The table below gives the change in volume per atom and distance to the site's neighbours of 6 point defects in crystals that contain cadmium, as calculated with PBEsol in the unnamed plane-wave code.

```
crystal    crystal structure                      defect  change in volume (%)  mean distance to neighbours (Å)
Cd3As2              P4_2/nmc  Te-doped, cell of 40 atoms                  1.77                             3.00
CdS              zinc blende                     12.5% I                  6.80                             2.95
ThCd2                 P6/mmm                    8.33% In                  0.60                             2.92
Mg2ZnCdO4               P3m1   F-doped, cell of 32 atoms                  1.76                             2.23
CaCdC2O6                 R-3  Lu-doped, cell of 40 atoms                  1.16                             2.23
CdSbO3                    R3  Al-doped, cell of 40 atoms                 -2.84                             2.02
```

- The change in volume per atom ranges from -2.84 % for Al-doped CdSbO3 to 6.80 % for CdS with 12.5% I.
- The distance to the site's neighbours and the change in volume per atom broadly rise together: the crystals with a larger distance to the site's neighbours mostly have a larger change in volume per atom.
- This does not hold for ThCd2 with 8.33% In and F-doped Mg2ZnCdO4. The distance to the site's neighbours of ThCd2 with 8.33% In is larger (2.92 Å against 2.23 Å), but its change in volume per atom is smaller, at 0.60 % against 1.76 %.
- Averaged over the 3 crystals that contain oxygen, the change in volume per atom comes to 0.03 %. The other crystals give a mean of 3.06 %.
- CdS with 12.5% I and ThCd2 with 8.33% In have nearly the same distance to the site's neighbours (2.95 Å and 2.92 Å), but clearly different changes in volume per atom: 6.80 % and 0.60 %.